Below are maximum zone-centre phonon frequency without LO shift and elastic constant C44 for 6 crystals of space group R-3m. These are calculated values, obtained with MACE-MPA-0 in MACE.

| crystal | max. phonon at Γ, no LO shift (cm⁻¹) | C44 (GPa) |
|---|---|---|
| TaNbAl2Fe4 | 325.68 | 118.2 |
| VNiSi4 | 314.82 | 86.8 |
| Sc3S2 | 308.59 | 55.4 |
| Li6ZnCd | 342.65 | 8.7 |
| CaLi4ZnSn2 | 336.54 | 6.5 |
| CsTe2Se6 | 193.73 | 2.2 |

The elastic constant C44 ranges from 2.2 GPa for CsTe2Se6 to 118.2 GPa for TaNbAl2Fe4. No clear link between the elastic constant C44 and the maximum zone-centre phonon frequency without LO shift is seen here.